A table of estimated Vickers hardness, elastic constant C11, elastic constant C12 and maximum zone-centre phonon frequency without LO shift for crystals of space group R3m that contain phosphorus

Each of the 10 crystals of space group R3m that contain phosphorus in this table has its estimated Vickers hardness, elastic constant C11, elastic constant C12 and maximum zone-centre phonon frequency without LO shift from a PET-OMAD-S calculation run in UPET.

| crystal | estimated Vickers hardness (GPa) | C11 (GPa) | C12 (GPa) | max. phonon at Γ, no LO shift (cm⁻¹) |
|---|---|---|---|---|
| Ga5AsP2N2 | 7.3 | 158.97 | 63 | 587 |
| Al5B2P7 | 7.4 | 154.57 | 59 | 703 |
| AlGa4P4N | 6.9 | 151.54 | 63 | 577 |
| Al3Ga2AsP4 | 6.4 | 142.01 | 50 | 448 |
| Al4As3P | 5.6 | 128.53 | 46 | 430 |
| AlGa2In2P5 | 5.5 | 126.64 | 48 | 433 |
| GaInP2 | 5.1 | 119.89 | 46 | 345 |
| Ga2In3AsP4 | 4.9 | 113.34 | 43 | 355 |
| Ga3In2As4P | 4.7 | 108.19 | 39 | 348 |
| Ga2In3As3P2 | 4.6 | 107.16 | 40 | 344 |

No other crystal in the table reaches the maximum zone-centre phonon frequency without LO shift of Al5B2P7, 703 cm⁻¹, and none falls below that of Ga2In3As3P2, 344 cm⁻¹. Where the maximum zone-centre phonon frequency without LO shift is higher, the estimated Vickers hardness is usually higher too. One pair that goes against it is AlGa2In2P5 and Al4As3P. Although AlGa2In2P5 has the higher maximum zone-centre phonon frequency without LO shift, 433 cm⁻¹ compared with 430 cm⁻¹, its estimated Vickers hardness of 5.5 GPa is lower than the 5.6 GPa of Al4As3P. Among the 5 crystals that contain indium, the mean maximum zone-centre phonon frequency without LO shift is 365 cm⁻¹, compared with 549 cm⁻¹ among the others. Not all of these crystals are known to be makeable. Calculations like these cannot settle that, and some of the crystals exist only on paper.